The table below lists the minimum optical phonon frequency, Debye temperature and volume per atom of 8 crystals that contain boron. All values were calculated with SevenNet-l3i5+D3(BJ) in SevenNet.

| crystal | structure | min. optical phonon at Γ (cm⁻¹) | elastic Debye temperature (K) | volume per atom (Å³) |
|---|---|---|---|---|
| InCu2BSe4 | I-4 | 49.7 | 235 | 20.459 |
| AlCu2BSe4 | I-4 | 50.6 | 275 | 18.982 |
| LiPbBO4 | I-4 | 157.9 | 333 | 11.818 |
| BaGaBH2O3 | P6_3/m | 60.7 | 333 | 12.263 |
| GaIn4BN6 | P3 | 104.2 | 432 | 13.019 |
| NaCaBO3 | C2/c | −51.3 | 460 | 12.176 |
| InBN2 | P-4m2 | 234.3 | 608 | 10.109 |
| AlGaB2N4 | Amm2 | 184.4 | 983 | 8.242 |

At the two ends of the range in Debye temperature are AlGaB2N4, with 983 K, and InCu2BSe4, with 235 K. In most cases, a larger volume per atom goes together with a lower Debye temperature. A comparison of GaIn4BN6 with LiPbBO4 runs against this tendency: GaIn4BN6 has a larger volume per atom (13.019 Å³ against 11.818 Å³), and yet its Debye temperature, 432 K, is higher than the 333 K of LiPbBO4. When reading the phonon frequencies, treat any negative value as an imaginary frequency. A structure that shows one is not stable in this form.